In the table, 12 point defects in crystals that contain silicon are given with their change in volume per atom and distance to the site's neighbours, which were obtained from CHGNet 0.3.0+D3(BJ) calculations in the chgnet package.

| crystal | crystal structure | defect | change in volume (%) | mean distance to neighbours (Å) |
|---|---|---|---|---|
| Si3N4 | P31c | C-doped, cell of 28 atoms | 0.6 | 1.7555 |
| BaSi6N8O | Imm2 | V-doped, cell of 32 atoms | 1.2 | 1.7986 |
| MgSiN2 | R3m | C-doped, cell of 28 atoms | 0.6 | 1.8880 |
| MgZnSi2O6 | R3 | 25% Ga | 4.2 | 1.9583 |
| Si3GeO8 | Cmmm | Sb-doped, cell of 24 atoms | 6.7 | 1.9609 |
| ZrHfSi2O8 | Cm | Nb-doped, cell of 36 atoms | 4.4 | 2.0272 |
| Si3Ge3N8 | P-6 | In-doped, cell of 28 atoms | 3.7 | 2.0521 |
| SiC | P6_3mc | 12.5% O | 2.1 | 2.0556 |
| In2Si2O7 | C2/m | Bi-doped, cell of 33 atoms | 3.7 | 2.0997 |
| Si6SnC7 | R3m | 14.3% B | 1.3 | 2.1725 |
| SiS2 | CdI2 type | Ga-doped, cell of 27 atoms | 1.9 | 2.4066 |
| SiSn | P3m1 | 8.33% Al | 0.3 | 2.6411 |

The distance to the site's neighbours of SiSn with 8.33% Al, 2.6411 Å, is the largest value in the table. At the other end, 1.7555 Å is obtained for C-doped Si3N4. Between distance to the site's neighbours and change in volume per atom, no clear connection can be made out for these crystals. Among the listed crystals, 4 contain nitrogen. Their mean distance to the site's neighbours is 1.8735 Å, against 2.1652 Å for the others.